Calculated density of states near the Fermi level and Fermi velocity of 17 crystals of four elements (LDA, GPAW 26.7.0). All calculations used structures relaxed earlier with r2SCAN. The formula alone gives the mean atomic mass. It is not a calculated result.

| crystal | structure | DOS within 0.2 eV of the Fermi level (states/eV per atom) | mean Fermi velocity (×10⁵ m/s) | mean atomic mass (u) |
|---|---|---|---|---|
| MnAlSbS | R3m | 0.22 | 1.5 | 58.94 |
| ZrMoSiC | R3m | 0.37 | 2.9 | 56.82 |
| CdSiTeC | R3m | 0.18 | 3.2 | 70.03 |
| ZrWSiC | R3m | 0.32 | 3.2 | 78.79 |
| TaNbAsP | Imm2 | 0.15 | 3.4 | 94.94 |
| NbMoSiC | R3m | 0.87 | 3.5 | 57.24 |
| HfWSiC | R3m | 0.31 | 3.5 | 100.61 |
| TiWSiC | R3m | 0.74 | 3.7 | 67.95 |
| AlBSbAs | R3m | 0.18 | 3.9 | 58.62 |
| CuIrWMo | Pmm2 | 0.69 | 4.1 | 133.89 |
| NbAlCuRu | Pmmm | 0.52 | 5.1 | 71.13 |
| LaLuBiAs | R3m | 0.18 | 5.5 | 149.45 |
| GeSnPbC | Pmm2 | 0.27 | 6.4 | 102.64 |
| IrPbAsP | P3m1 | 0.41 | 6.6 | 126.33 |
| AlCuAgPt | Pmmm | 0.37 | 7.2 | 98.37 |
| AuSbTeSe | R3m | 0.34 | 8.7 | 131.33 |
| CuAgAuSn | P3m1 | 0.40 | 9.0 | 121.77 |

Of all entries, CuAgAuSn has the highest Fermi velocity and MnAlSbS the lowest Fermi velocity, at 9.0 ×10⁵ m/s and 1.5 ×10⁵ m/s. A higher Fermi velocity tends to go with a higher mean atomic mass, with some exceptions. AlBSbAs is an exception: its Fermi velocity is higher than that of ZrWSiC (3.9 ×10⁵ m/s against 3.2 ×10⁵ m/s), yet its mean atomic mass is lower (58.62 u against 78.79 u). AlCuAgPt and CuIrWMo also depart from the tendency: the Fermi velocity of AlCuAgPt is higher (7.2 ×10⁵ m/s against 4.1 ×10⁵ m/s), but its mean atomic mass is lower (98.37 u against 133.89 u). The 6 crystals that contain silicon have a mean Fermi velocity of 3.3 ×10⁵ m/s, the others one of 5.6 ×10⁵ m/s.